## Silicon-doped crystals that contain tellurium: calculated change in volume per atom and distance to the site's neighbours

We report the change in volume per atom and distance to the site's neighbours of 16 silicon-doped crystals that contain tellurium. Every value results from a calculation with PET-OMat-S+D3(BJ) in UPET 0.3.1.

```
crystal,crystal structure,defect,change in volume (%),mean distance to neighbours (Å)
Sb2TeSe2,R3m,"Si-doped, cell of 35 atoms",-1.447,2.82
In2TeSe,P6_3mc,"Si-doped, cell of 32 atoms",-0.870,2.44
Ga2In2TeSe3,P3m1,"Si-doped, cell of 32 atoms",0.152,2.46
BiSbTe3,R3m,"Si-doped, cell of 35 atoms",-1.332,3.01
SbAs3Te6,P2_1/m,"Si-doped, cell of 40 atoms",-0.583,2.75
As2Te3,R-3m,"Si-doped, cell of 35 atoms",-0.779,2.79
Sb2TeSeS,R3m,"Si-doped, cell of 35 atoms",-1.306,2.20
Sb2Te3,R-3m,"Si-doped, cell of 35 atoms",-1.618,2.87
Bi2Te3,R-3m,"Si-doped, cell of 35 atoms",-1.518,3.01
Ga4Te3Se,P3m1,"Si-doped, cell of 32 atoms",-0.459,2.56
ZnIn2Te4,I-4,"Si-doped, −1.6% biaxial strain in the (001) plane, cell of 35 atoms",-0.750,2.57
Ga4TeSeS2,P3m1,"Si-doped, cell of 32 atoms",0.270,2.27
Ga4TeSe2S,P3m1,"Si-doped, cell of 32 atoms",-0.307,2.39
HgTe,zinc blende,"Si-doped, cell of 54 atoms",-1.009,2.47
Sb2Te2Se,R3m,"Si-doped, cell of 35 atoms",-1.602,2.76
Sb4Te3Se3,Pm,"Si-doped, cell of 40 atoms",-1.268,2.86
```

A larger change in volume per atom mostly goes with a smaller distance to the site's neighbours in this set. One exception is Si-doped SbAs3Te6: its change in volume per atom is larger than that of Si-doped Sb2TeSeS (-0.583 % against -1.306 %), yet its distance to the site's neighbours is larger (2.75 Å against 2.20 Å). With almost equal change in volume per atom, -1.332 % for Si-doped BiSbTe3 and -1.306 % for Si-doped Sb2TeSeS, the two crystals still differ clearly in distance to the site's neighbours: 3.01 Å against 2.20 Å.